## Longitudinal speed of sound, basal-plane Drude plasma energy and c-axis product of resistivity and mean free path across a set of crystals of space group P3m1

The table gives calculated values of the longitudinal speed of sound, basal-plane Drude plasma energy and c-axis product of resistivity and mean free path for 11 crystals of space group P3m1. The calculations were done in the unnamed plane-wave code with r2SCAN.

```
crystal   longitudinal speed of sound (km/s)  basal-plane Drude plasma energy (eV)  c-axis product of resistivity and mean free path (×10⁻¹⁶ Ω m²)
AlCuPt                                  4.64                                   6.7                                                             7.9
AgPdSnSb                                3.57                                   6.7                                                            16.8
HfNbCN                                  6.80                                   2.6                                                            19.1
Zr2MoC2N                                8.07                                   3.5                                                            33.4
Nb2WCN2                                 7.92                                   1.8                                                            75.3
Al3CoRh                                 6.74                                   5.5                                                            11.1
TaWGe                                   4.38                                   4.2                                                            11.4
NbMoCN                                  8.44                                   3.6                                                            22.4
TaMoN                                   5.70                                   6.4                                                             6.0
TaWMoN3                                 6.75                                   5.7                                                            12.0
TaWMoAs3                                5.50                                   3.8                                                            10.7
```

Looking at the longitudinal speed of sound, the two ends of the range are NbMoCN with 8.44 km/s and AgPdSnSb with 3.57 km/s. Crystals with a higher longitudinal speed of sound mostly have a lower basal-plane Drude plasma energy, although this is a tendency and not a strict rule. TaMoN departs from this tendency: its longitudinal speed of sound is higher than that of TaWGe (5.70 km/s against 4.38 km/s), yet its basal-plane Drude plasma energy is higher (6.4 eV against 4.2 eV). Another case that does not fit is the comparison of TaWMoN3 with TaWMoAs3. Here TaWMoN3 reaches a higher longitudinal speed of sound of 6.75 km/s, compared with 5.50 km/s for TaWMoAs3, and yet its basal-plane Drude plasma energy of 5.7 eV is higher than the 3.8 eV of TaWMoAs3. The mean longitudinal speed of sound is 7.81 km/s for the 4 crystals that contain carbon and 5.33 km/s for the others.